# Band gap and effective hole mass across sheets that contain sulfur

Here you will find 7 sheets that contain sulfur, each with its band gap and effective hole mass as calculated in VASP 6.6.1 at the optB86b-vdW level. Before these calculations, all structures had been relaxed with PBE+D3(BJ).

```json
[
  {"crystal": "MoS2", "form": "4 layers", "band gap (eV)": 0.86, "hole mass (mₑ)": 0.70},
  {"crystal": "ZrS2", "form": "single layer", "band gap (eV)": 1.08, "hole mass (mₑ)": 0.26},
  {"crystal": "Mo2Se3S", "form": "2 layers", "band gap (eV)": 1.14, "hole mass (mₑ)": 1.38},
  {"crystal": "HfS2", "form": "single layer", "band gap (eV)": 1.20, "hole mass (mₑ)": 0.25},
  {"crystal": "SnS2", "form": "3 layers", "band gap (eV)": 1.42, "hole mass (mₑ)": 1.88},
  {"crystal": "WMoSeS3", "form": "single layer", "band gap (eV)": 1.67, "hole mass (mₑ)": 0.53},
  {"crystal": "WSeS", "form": "single layer", "band gap (eV)": 1.79, "hole mass (mₑ)": 0.47}
]
```

The effective hole mass and the band gap vary largely independently of each other across the table. The effective hole mass ranges from 0.25 mₑ for HfS2 up to 1.88 mₑ for SnS2.